**Calculated formation energy, minimum optical phonon frequency and bulk modulus of crystals of three elements**

This table holds calculated formation energy, minimum optical phonon frequency and bulk modulus for 13 crystals of three elements. The method is PET-MAD-S 1.6+D3(BJ), and the program is UPET. Mean atomic mass comes from the formula, not from the calculations.

| crystal | formation energy (eV/atom) | min. optical phonon at Γ (cm⁻¹) | bulk modulus (GPa) | mean atomic mass (u) |
|---|---|---|---|---|
| ZnSiN2 (P3m1) | -0.732 | 179.45 | 191.3 | 30.37 |
| YScN2 (C2/m) | -2.129 | 155.99 | 163.6 | 40.47 |
| Al3SbAs2 (Imm2) | -0.449 | 76.95 | 62.3 | 58.76 |
| As4P3Br3 (Cm) | -0.117 | 26.04 | 19.9 | 63.23 |
| Al2InAs3 (I-4m2) | -0.508 | 66.95 | 65.7 | 65.59 |
| GaIn5P6 (P-4m2) | -0.373 | 48.50 | 68.8 | 69.14 |
| MgZn6Se7 (R3m) | -0.939 | 26.88 | 60.9 | 69.24 |
| Zn2PI (R3m) | -0.458 | 53.09 | 37.6 | 72.16 |
| SnSeS (P3m1) | -0.503 | 141.37 | 38.1 | 76.58 |
| Zn4Te3Se (R3m) | -0.620 | 36.83 | 51.9 | 90.41 |
| Ga2InSb3 (P3m1) | -0.181 | 24.92 | 47.9 | 103.26 |
| AlIn7Te8 (Cm) | -0.459 | 16.46 | 24.5 | 115.72 |
| BiSbI6 (P312) | -0.722 | 31.38 | 10.9 | 136.52 |

By and large, the crystals with the higher mean atomic mass are those with the lower minimum optical phonon frequency. SnSeS and As4P3Br3 break the pattern. The mean atomic mass of SnSeS is higher (76.58 u against 63.23 u), but its minimum optical phonon frequency is higher (141.37 cm⁻¹ against 26.04 cm⁻¹).